**Calculated minimum direct gap, electron affinity and ionisation energy of films with (100) faces**

In this exercise we work with 8 films with (100) faces, whose minimum direct gap, electron affinity and ionisation energy were computed at the TASK level in VASP 6.6.1. Before these calculations, all structures were relaxed with a different method, HSE06.

| crystal | crystal structure | film | minimum direct gap (eV) | electron affinity (eV) | ionisation energy (eV) |
|---|---|---|---|---|---|
| TaNO(100) | P2_1/c | 14.7 Å | 2.5 | 4.41 | 6.88 |
| SrAlGaSe4(100) | P4/nbm | 7.7 Å | 3.6 | 3.01 | 6.56 |
| CdHgS2(100) | Pna2_1 | 14.3 Å | 1.8 | 4.12 | 5.91 |
| Cd4HgTe4Se(100) | Imm2 | 9.1 Å | 2.1 | 3.43 | 5.56 |
| InAlN2(100) | Pna2_1 | 8.6 Å | 2.2 | 3.13 | 5.21 |
| K2S3(100) | Cmc2_1 | 14.3 Å | 2.4 | 2.36 | 4.71 |
| MgSn2Pb2Se5(100) | Imm2 | 8.3 Å | 1.9 | 2.59 | 4.45 |
| SrZnAsF(100) | P4/nmm | 8.1 Å | 2.1 | 1.40 | 3.50 |

The ionisation energy ranges from 3.50 eV for SrZnAsF(100) up to 6.88 eV for TaNO(100). Next, set electron affinity against ionisation energy. On the whole, the crystals with a larger electron affinity are those with a higher ionisation energy. Against the tendency, Cd4HgTe4Se(100) combines a larger electron affinity than SrAlGaSe4(100) (3.43 eV against 3.01 eV) with an ionisation energy that is lower (5.56 eV against 6.56 eV).